Below are 6 crystals of space group I-42d that contain arsenic with their density, bulk modulus, lattice parameter c and volume per atom. All values are calculated, with WC in SIESTA 5.4.2.

```
crystal  density (g/cm³)  bulk modulus (GPa)  c (Å)  volume per atom (Å³)
MgGeAs2              4.1               54.64  11.18                 25.27
MgSiAs2              3.5               61.48  10.68                 23.80
AlInAs2              4.7               64.86  11.77                 25.64
ZnSnAs2              5.5               65.83  11.82                 25.38
ZnGeAs2              5.2               74.28  11.28                 22.79
ZnSiAs2              4.7               83.28  10.97                 21.59
```

- As a rule, the lattice parameter c and the density rise together in this table, though not in every case.
- I note MgGeAs2 and ZnSiAs2 as one departure from the rule. The lattice parameter c of MgGeAs2 (11.18 Å) is larger than that of ZnSiAs2 (10.97 Å), and still its density, 4.1 g/cm³, is lower than 4.7 g/cm³.
- Of the crystals listed, ZnSnAs2 has the largest lattice parameter c (11.82 Å) and MgSiAs2 the smallest lattice parameter c (10.68 Å).
- The lattice parameter c grows steadily as the changing element moves down its group (ZnSiAs2 10.97 Å, ZnGeAs2 11.28 Å, ZnSnAs2 11.82 Å).